PET-OMat-S calculations in UPET gave the maximum shift of a host atom and outward shift of the neighbours listed here for 16 point defects in crystals that contain arsenic.

```json
[
  {"crystal": "Al3In2SbAs4", "crystal structure": "Cm", "defect": "Al vacancy (site 1 of 3), cell of 29 atoms", "max. shift of a host atom (Å)": 2.18, "mean outward shift of neighbours (Å)": -0.5},
  {"crystal": "Ga5InSb4As2", "crystal structure": "P3m1", "defect": "As vacancy (next to 1 Ga and 3 In), cell of 35 atoms", "max. shift of a host atom (Å)": 0.50, "mean outward shift of neighbours (Å)": -0.4},
  {"crystal": "Al2SbAs", "crystal structure": "P-4m2", "defect": "Al vacancy, cell of 31 atoms", "max. shift of a host atom (Å)": 0.52, "mean outward shift of neighbours (Å)": -0.3},
  {"crystal": "Al2Ga3InAs4P2", "crystal structure": "P1", "defect": "Al vacancy (site 1 of 4), cell of 23 atoms", "max. shift of a host atom (Å)": 0.56, "mean outward shift of neighbours (Å)": -0.2},
  {"crystal": "AlGa2As3", "crystal structure": "Imm2", "defect": "As vacancy (next to 1 Al and 3 Ga), cell of 29 atoms", "max. shift of a host atom (Å)": 0.48, "mean outward shift of neighbours (Å)": -0.2},
  {"crystal": "AlGa3AsP3", "crystal structure": "R3m", "defect": "Ga vacancy, cell of 31 atoms", "max. shift of a host atom (Å)": 0.38, "mean outward shift of neighbours (Å)": -0.2},
  {"crystal": "In3AsP2", "crystal structure": "I-4m2", "defect": "In vacancy (next to 4 P), cell of 29 atoms", "max. shift of a host atom (Å)": 0.15, "mean outward shift of neighbours (Å)": -0.1},
  {"crystal": "NaZnAs", "crystal structure": "P4/nmm", "defect": "Na-on-As antisite, +2.25% biaxial strain in the (001) plane, cell of 24 atoms", "max. shift of a host atom (Å)": 0.53, "mean outward shift of neighbours (Å)": -0.1},
  {"crystal": "AlGaInAs3", "crystal structure": "P3m1", "defect": "Al vacancy, cell of 23 atoms", "max. shift of a host atom (Å)": 0.28, "mean outward shift of neighbours (Å)": -0.1},
  {"crystal": "GaInAsP", "crystal structure": "Cm", "defect": "As vacancy (next to 3 Ga and 1 In), cell of 35 atoms", "max. shift of a host atom (Å)": 0.70, "mean outward shift of neighbours (Å)": -0.1},
  {"crystal": "Al3In2As3P2", "crystal structure": "R3m", "defect": "As-on-In antisite (next to 3 As and 1 P), cell of 30 atoms", "max. shift of a host atom (Å)": 0.05, "mean outward shift of neighbours (Å)": 0.0},
  {"crystal": "Sr2As", "crystal structure": "I4/mmm", "defect": "Sr vacancy (9-fold site), cell of 29 atoms", "max. shift of a host atom (Å)": 0.32, "mean outward shift of neighbours (Å)": 0.1},
  {"crystal": "AlGa2InAs4", "crystal structure": "P3m1", "defect": "As-on-Ga antisite (site 2 of 2), cell of 32 atoms", "max. shift of a host atom (Å)": 0.11, "mean outward shift of neighbours (Å)": 0.1},
  {"crystal": "Al2AsP", "crystal structure": "P-4m2", "defect": "Al-on-As antisite, cell of 32 atoms", "max. shift of a host atom (Å)": 0.15, "mean outward shift of neighbours (Å)": 0.1},
  {"crystal": "AlGaIn2As4", "crystal structure": "R3m", "defect": "In-on-As antisite (next to 4 In), cell of 32 atoms", "max. shift of a host atom (Å)": 0.18, "mean outward shift of neighbours (Å)": 0.1},
  {"crystal": "Al6Sb3As2P", "crystal structure": "P3m1", "defect": "Sb-on-Al antisite (site 4 of 6), cell of 48 atoms", "max. shift of a host atom (Å)": 0.24, "mean outward shift of neighbours (Å)": 0.2}
]
```

Of all entries, the Al vacancy in Al3In2SbAs4 has the largest maximum shift of a host atom (2.18 Å) and the As-on-In antisite in Al3In2As3P2 the smallest maximum shift of a host atom (0.05 Å). In most cases, a crystal with a larger maximum shift of a host atom has a smaller outward shift of the neighbours. The Sb-on-Al antisite in Al6Sb3As2P goes against this: its maximum shift of a host atom is larger than that of the As-on-In antisite in Al3In2As3P2 (0.24 Å against 0.05 Å), yet its outward shift of the neighbours is larger (0.2 Å against 0.0 Å). A further exception: with 0.32 Å against 0.15 Å, the Sr vacancy in Sr2As has a larger maximum shift of a host atom than the In vacancy in In3AsP2, yet a larger outward shift of the neighbours (0.1 Å against -0.1 Å). Averaged over the 4 crystals that contain antimony, the maximum shift of a host atom is 0.86 Å. For the others it is 0.32 Å.